**Calculated density of states near the Fermi level, surface energy, work function and band gap for films that contain selenium**

Using SIESTA and PBE, we determined the density of states near the Fermi level, surface energy, work function and band gap of 8 films that contain selenium. The table summarizes these results.

```
crystal         crystal structure    film  DOS within 0.2 eV of the Fermi level (states/eV per atom)  surface energy (J/m²)  work function (eV)  band gap (eV)
Na2SeO(110)                P4/mmm   4.1 Å                                                      1.035                  0.434               3.725           0.00
MnCrSe2(10-10)              P-3m1   9.9 Å                                                      0.579                  0.548               4.651           0.00
Pt3Te4Se2(010)                 Cm   7.9 Å                                                      0.513                  0.796               4.657           0.00
PdTeSe(010)                P2_1/c   9.6 Å                                                      0.583                  0.337               4.726           0.00
GaSe(11-20)             NiAs type  13.4 Å                                                      0.211                  0.293               4.772           0.00
PdSe2(001)                   Pa-3  12.5 Å                                                      0.453                  0.277               4.902           0.00
TaNbSe8(100)                 P422  12.0 Å                                                      0.435                  0.101               5.174           0.00
ZnCuSe2(11-20)                R3m   4.0 Å                                                      0.977                  0.363               5.830           0.00
```

The extremes of the surface energy were 0.796 J/m² for Pt3Te4Se2(010) and 0.101 J/m² for TaNbSe8(100). Crystals with a higher surface energy mostly showed a smaller work function. Against this tendency, the surface energy of Pt3Te4Se2(010) (0.796 J/m²) exceeded that of Na2SeO(110) (0.434 J/m²), while the work function of Pt3Te4Se2(010), at 4.657 eV, was larger than that of Na2SeO(110), at 3.725 eV. ZnCuSe2(11-20) and GaSe(11-20) formed a further exception: the surface energy of ZnCuSe2(11-20) was higher (0.363 J/m² against 0.293 J/m²), whereas its work function was larger (5.830 eV against 4.772 eV).